# Computed values for crystals that contain mercury: density, density of states near the Fermi level and Fermi velocity

Calculations with PBE+D3(BJ) in GPAW 26.7.0 give the density, density of states near the Fermi level and Fermi velocity for each of the 6 crystals that contain mercury in the table.

```
crystal,structure,density (g/cm³),DOS within 0.2 eV of the Fermi level (states/eV per atom),mean Fermi velocity (×10⁵ m/s)
HgSiSeC,R3m,6.6,0.35,3.46
CuHgBr2,P-4m2,6.8,0.60,2.47
CdHgAsCl,P3m1,5.9,0.16,3.63
LuHg,CsCl type,13.3,0.67,5.40
Li3Hg,Fm-3m,5.7,0.39,8.22
HgSiN2,P-6m2,7.3,0.44,4.13
```

As a tendency, a higher density goes with a higher density of states near the Fermi level. A few crystals may depart from it. An exception can be seen in HgSiSeC and Li3Hg. With a density of 6.6 g/cm³ against 5.7 g/cm³, HgSiSeC has the higher density, and still its density of states near the Fermi level is lower: 0.35 states/eV per atom against 0.39 states/eV per atom for Li3Hg. With 13.3 g/cm³, the density of LuHg is the highest in the table. The density of Li3Hg, 5.7 g/cm³, is the lowest.